The lattice parameter a and Fermi velocity of 18 crystals with the Heusler structure were calculated with PBEsol in SIESTA 5.4.2, and the results are collected in the following table.

| crystal | a (Å) | mean Fermi velocity (×10⁵ m/s) |
|---|---|---|
| LiSc2Pt | 6.5233 | 2.33 |
| ScInCu2 | 6.3271 | 6.00 |
| NbAgRu2 | 6.2447 | 3.26 |
| FeRu2Si | 5.8569 | 3.31 |
| Li2MgTl | 6.7005 | 10.12 |
| InNi2Sn | 6.2671 | 8.04 |
| NiCu2Sb | 6.0432 | 6.45 |
| Lu2MgAl | 7.1015 | 4.39 |
| ZrNi2Sn | 6.2324 | 3.68 |
| ScGaNi2 | 5.9537 | 4.75 |
| RuWGe2 | 6.1358 | 3.51 |
| V2RuW | 6.0312 | 3.16 |
| LiZnCu2 | 5.7519 | 11.26 |
| TiPd2Sn | 6.3941 | 3.37 |
| TaWMo2 | 6.3428 | 7.42 |
| Zn2NiAu | 5.9954 | 8.42 |
| ZrAlPd2 | 6.3883 | 4.29 |
| LiMg2Ag | 6.5864 | 10.55 |

Lu2MgAl and LiZnCu2 mark the two ends of the lattice parameter a range, at 7.1015 Å and 5.7519 Å respectively. The lattice parameter a shows no systematic dependence on the Fermi velocity for these crystals. The 3 crystals that contain magnesium have a mean lattice parameter a of 6.7961 Å, compared with 6.1659 Å for the others.